### Calculated densities of states near the Fermi level for crystals that contain oxygen

For 9 crystals that contain oxygen, the densities of states near the Fermi level were computed at the PBEsol level with FLEUR MaX-R8.1. The table gives the results. Before these calculations, all structures were relaxed with a different method, PBE+D3(BJ). The mean atomic mass is not a result of the calculations. It follows directly from the formula.

| crystal | structure | DOS within 0.2 eV of the Fermi level (states/eV per atom) | mean atomic mass (u) |
|---|---|---|---|
| CuSnO2 | P4/nmm | 0.392 | 53.56 |
| AuO2 | Cmcm | 0.766 | 76.32 |
| AuO2 | fluorite | 0.822 | 76.32 |
| AuO2 | rutile | 0.325 | 76.32 |
| AuO2 | I4_1/amd | 0.408 | 76.32 |
| Cd2Au2O5 | P-3m1 | 0.566 | 77.64 |
| InAuO2 | P4mm | 0.603 | 85.95 |
| InHgO2 | P4mm | 0.351 | 86.85 |
| Au2Hg2O5 | P-3m1 | 0.429 | 97.23 |

We find no clear link between the mean atomic mass and the density of states near the Fermi level for this set of crystals. No crystal in the table exceeds the density of states near the Fermi level of AuO2 (fluorite), and none falls below that of AuO2 (rutile).